The table below lists the outward shift of the neighbours and maximum shift of a host atom of 18 oxygen vacancies in crystals that contain oxygen, calculated with SevenNet-0 in SevenNet.

```
crystal       crystal structure                                                                                        defect  mean outward shift of neighbours (Å)  max. shift of a host atom (Å)
TaNbO5                   Pmc2_1                                           O vacancy (next to 1 Nb and 1 Ta), cell of 27 atoms                                 0.450                           0.47
AlInO3                      R32                                                     O vacancy (2-fold site), cell of 39 atoms                                 0.341                           0.34
Ba4FeNiO8                    Pc                                                     O vacancy (site 8 of 8), cell of 27 atoms                                 0.234                           0.39
Ba3SrMo4O16                  P1                                                    O vacancy (site 2 of 16), cell of 23 atoms                                 0.227                           0.27
ScTaO4                     Cmmm  O vacancy (next to 1 Sc and 2 Ta), −1.6% biaxial strain in the (001) plane, cell of 23 atoms                                 0.182                           0.21
IrBiO4                     C2/c                                                     O vacancy (2-fold site), cell of 35 atoms                                 0.151                           0.17
Mg2AlInP2O10               P2_1                                                    O vacancy (site 7 of 10), cell of 31 atoms                                 0.142                           0.68
HfWO5                      C2/m                                            O vacancy (next to 2 Hf and 1 W), cell of 27 atoms                                 0.089                           0.33
MgSiO3                     C2/m                                                    O vacancy (next to 3 Si), cell of 29 atoms                                 0.084                           0.29
Si2GeSnO8                  Cmm2                                           O vacancy (next to 1 Ge and 2 Si), cell of 23 atoms                                 0.075                           0.48
HfO2                     P2_1/c                                                     O vacancy (4-fold site), cell of 23 atoms                                 0.001                           0.08
InAgPt3O8                   R3m                                                     O vacancy (site 2 of 4), cell of 25 atoms                                -0.026                           0.04
TiNbPb2O6                P4/mmm                                                    O vacancy (next to 2 Nb), cell of 29 atoms                                -0.035                           0.32
ZnO                   rock salt                                                                   O vacancy, cell of 53 atoms                                -0.075                           0.07
Hf2GeSnO8                  Cmmm                                           O vacancy (next to 1 Ge and 2 Hf), cell of 23 atoms                                -0.140                           0.67
LaYO3                      P3m1                                                     O vacancy (site 3 of 9), cell of 44 atoms                                -0.164                           0.51
SiGe3O8                      C2                                                     O vacancy (site 4 of 4), cell of 23 atoms                                -0.283                           0.37
SiO2                   P4_12_12                                                                   O vacancy, cell of 23 atoms                                -0.298                           0.78
```

Among the crystals considered, the O vacancy in SiO2 has the largest maximum shift of a host atom (0.78 Å) and the O vacancy in InAgPt3O8 the smallest (0.04 Å). The maximum shift of a host atom and the outward shift of the neighbours appear to be unrelated in this table.